Using the unnamed code with HSE06, we calculated the density of states near the Fermi level and work function of 12 films that contain tungsten. The results are tabulated here. The structures used here come from relaxations with r2SCAN.

| crystal | crystal structure | film | DOS within 0.2 eV of the Fermi level (states/eV per atom) | work function (eV) |
|---|---|---|---|---|
| Ta8W(100) | I4/mmm | 4.9 Å | 0.49 | 3.72 |
| NbW8(100) | I4/mmm | 14.3 Å | 0.53 | 4.34 |
| Ti5Ru4W(101) | P4/mmm | 9.0 Å | 0.36 | 3.54 |
| Ta5RuW4(110) | P4/mmm | 6.8 Å | 0.80 | 4.91 |
| Ta4W(100) | I4/m | 3.6 Å | 1.06 | 4.06 |
| Ir3W(10-11) | P6_3/mmc | 16.1 Å | 0.54 | 4.80 |
| V3Al2WC2(11-20) | P3m1 | 4.4 Å | 0.22 | 3.99 |
| Ta2NbW5(100) | I4/mmm | 4.5 Å | 0.90 | 4.72 |
| WP2(010) | C2/m | 4.7 Å | 0.43 | 5.01 |
| Ta3WMo2(110) | P4/mmm | 6.8 Å | 0.81 | 4.81 |
| Ta4WMo5(110) | P4/mmm | 4.5 Å | 0.88 | 4.57 |
| WGe2(101) | I4/mmm | 9.2 Å | 0.31 | 4.85 |

Within this table, work function gives little indication of density of states near the Fermi level.